# Calculated minimum direct gap, ionisation energy and electron affinity of films with (11-20) faces that contain phosphorus

The table lists the minimum direct gap, ionisation energy and electron affinity of 7 films with (11-20) faces that contain phosphorus, calculated with PBEsol+D3 in GPAW. All values refer to crystal structures that had been relaxed with PBEsol in an earlier step.

| crystal | crystal structure | film | minimum direct gap (eV) | ionisation energy (eV) | electron affinity (eV) |
|---|---|---|---|---|---|
| Al2InAsP2(11-20) | P3m1 | 10.0 Å | 1.146 | 5.443 | 4.52 |
| Ga3SbAsP(11-20) | P3m1 | 4.1 Å | 1.738 | 5.113 | 3.58 |
| Ga3AsP2(11-20) | P3m1 | 3.9 Å | 1.930 | 5.488 | 3.77 |
| Ga2InP3(11-20) | P3m1 | 5.9 Å | 0.685 | 5.371 | 4.93 |
| Cd2PI(11-20) | P3m1 | 6.5 Å | 1.534 | 5.411 | 3.88 |
| Al2PN(11-20) | P3m1 | 6.9 Å | 1.481 | 5.306 | 3.82 |
| AlGaPN(11-20) | P3m1 | 3.5 Å | 2.502 | 5.676 | 3.17 |

The minimum direct gap ranges from 0.685 eV for Ga2InP3(11-20) to 2.502 eV for AlGaPN(11-20). Minimum direct gap and electron affinity are negatively correlated in this set: crystals whose minimum direct gap is larger mostly have a smaller electron affinity. This does not apply to every pair. Ga3AsP2(11-20) has a larger minimum direct gap than Ga3SbAsP(11-20) (1.930 eV and 1.738 eV) and nevertheless a larger electron affinity (3.77 eV and 3.58 eV).